Values of mean nearest-neighbour distance and minimum direct gap were computed with LDA in CP2K for 16 crystals of space group P3m1. They are listed below. Unlike the other columns, the mean atomic mass is not calculated but taken from the formula.

| crystal | mean nearest-neighbour distance (Å) | minimum direct gap (eV) | mean atomic mass (u) |
|---|---|---|---|
| TiSi3O8 | 1.62 | 4.4 | 21.68 |
| Sc3BN4 | 1.87 | 2.6 | 25.21 |
| Mg6SeS5 | 2.45 | 2.4 | 32.09 |
| Sc2Al3BN6 | 1.82 | 2.2 | 22.14 |
| Al2GaAsP2 | 2.36 | 1.5 | 43.43 |
| Zn3Se2S | 2.36 | 1.3 | 64.36 |
| CaZn2O3 | 1.98 | 1.2 | 36.47 |
| ZnPbTe2 | 2.77 | 1.1 | 131.94 |
| Ti2Si3C5 | 1.90 | 1.1 | 24.00 |
| MgCdTeSe | 2.63 | 0.7 | 85.82 |
| Al6Sb2AsP3 | 2.41 | 0.6 | 47.77 |
| Ga3InAsP3 | 2.38 | 0.6 | 61.48 |
| Y2GeSb2Te7 | 2.96 | 0.5 | 115.60 |
| YGe2SbTe5 | 2.93 | 0.4 | 110.44 |
| Zn2AsI | 2.45 | 0.2 | 83.15 |
| NaInBr4 | 2.83 | 0.2 | 76.24 |

There is a tendency for the mean atomic mass to be higher in crystals whose mean nearest-neighbour distance is larger. One exception is Mg6SeS5. Its mean nearest-neighbour distance is larger than that of Zn3Se2S (2.45 Å against 2.36 Å), but its mean atomic mass, 32.09 u, is lower than that of Zn3Se2S, 64.36 u.